### Calculated values of band gap and mean nearest-neighbour distance for films that contain indium

Using VASP 6.6.1 with PBE, I obtained the band gap and mean nearest-neighbour distance of 12 films that contain indium, listed in the table below.

| crystal | crystal structure | film | band gap (eV) | mean nearest-neighbour distance (Å) |
|---|---|---|---|---|
| InS(010) | Pnnm | 16.0 Å | 0.00 | 2.570 |
| InTl(10-10) | R-3m | 7.0 Å | 0.00 | 3.343 |
| GaInN2(11-20) | R-3m | 7.9 Å | 0.00 | 2.111 |
| GaIn2Sb3(100) | I-4m2 | 6.9 Å | 0.21 | 2.790 |
| GaInAsN(11-20) | P3m1 | 7.4 Å | 0.30 | 2.171 |
| In2AsN(11-20) | P3m1 | 7.9 Å | 0.38 | 2.263 |
| AlGaIn2As4(010) | Cm | 6.3 Å | 0.47 | 2.529 |
| Al2GaIn2As5(11-20) | R3m | 6.3 Å | 0.47 | 2.527 |
| GaIn2AsP2(010) | Imm2 | 4.2 Å | 1.17 | 2.457 |
| InAgSe2(110) | I-42d | 6.6 Å | 1.32 | 2.585 |
| AgInTe2(11-20) | R3m | 4.7 Å | 1.48 | 2.742 |
| In2Sb2Te5Se(010) | Cm | 4.3 Å | 1.66 | 2.741 |

The band gaps show no clear dependence on the mean nearest-neighbour distances in this table. I obtain the largest mean nearest-neighbour distance for InTl(10-10), with 3.343 Å, and the smallest for GaInN2(11-20), with 2.111 Å.